Calculations with PBE+D3, performed in CP2K 2026.2, provide the effective hole mass and band gap of the 6 crystals of four elements gathered in the following table. Structural relaxation had been carried out beforehand with r2SCAN, and these structures were used without change. Unlike the other columns, the mean atomic mass is fixed by the formula and needs no calculation.

```
crystal	structure	hole mass (mₑ)	band gap (eV)	mean atomic mass (u)
CdSi2SnO7	C2	1.838	2.90	36.30
SrAl2SnO6	I-42m	1.211	1.02	35.63
Zn2SiSnN4	Pc	0.914	1.72	41.70
Zn2GeSnN4	Pc	0.389	1.08	47.27
BaCaMg4P4	P2/m	0.328	1.45	39.85
Zn2Ge2AsP3	C2	0.174	1.04	55.48
```

On the whole, the mean atomic mass is lower where the effective hole mass is larger, although the trend is not strict. Among the departures from this tendency is CdSi2SnO7. Its effective hole mass of 1.838 mₑ exceeds the 1.211 mₑ of SrAl2SnO6, whereas its mean atomic mass (36.30 u) is higher than the 35.63 u found for SrAl2SnO6. The largest effective hole mass in the table belongs to CdSi2SnO7 (1.838 mₑ), and the smallest to Zn2Ge2AsP3 (0.174 mₑ).

A calculation of this type cannot tell us whether each crystal is possible to make. Some of those listed have only been described on paper.